Properties of crystals of space group Pm-3: formation energy and lattice parameter a

For 8 crystals of space group Pm-3, the formation energy and lattice parameter a were computed with r2SCAN using GPAW 26.7.0, and the results are given in the table. Unlike the other columns, the mean atomic mass is derived from the formula rather than from the calculations.

```json
[
  {"crystal": "Nb6InPb", "formation energy (eV/atom)": -0.03, "mean atomic mass (u)": 109.9, "a (Å)": 5.33},
  {"crystal": "Nb6AlPb", "formation energy (eV/atom)": -0.11, "mean atomic mass (u)": 99.0, "a (Å)": 5.27},
  {"crystal": "Nb6GaPb", "formation energy (eV/atom)": -0.10, "mean atomic mass (u)": 104.3, "a (Å)": 5.26},
  {"crystal": "Nb6AlSn", "formation energy (eV/atom)": -0.23, "mean atomic mass (u)": 87.9, "a (Å)": 5.24},
  {"crystal": "Ta6GaPt", "formation energy (eV/atom)": -0.29, "mean atomic mass (u)": 168.8, "a (Å)": 5.17},
  {"crystal": "Nb6GaPt", "formation energy (eV/atom)": -0.35, "mean atomic mass (u)": 102.8, "a (Å)": 5.17},
  {"crystal": "Nb6GaGe", "formation energy (eV/atom)": -0.29, "mean atomic mass (u)": 87.5, "a (Å)": 5.15},
  {"crystal": "V6SiAs", "formation energy (eV/atom)": -0.52, "mean atomic mass (u)": 51.1, "a (Å)": 4.71}
]
```

Values of the lattice parameter a extend from 5.33 Å in the case of Nb6InPb to 4.71 Å in the case of V6SiAs. As a rule, though with some exceptions, the lattice parameter a is larger for crystals whose formation energy is higher. Against this tendency, the lattice parameter a of Nb6GaGe is smaller than that of Nb6GaPt, 5.15 Å as opposed to 5.17 Å, even though Nb6GaGe has the higher formation energy of the two (−0.29 eV/atom as opposed to −0.35 eV/atom).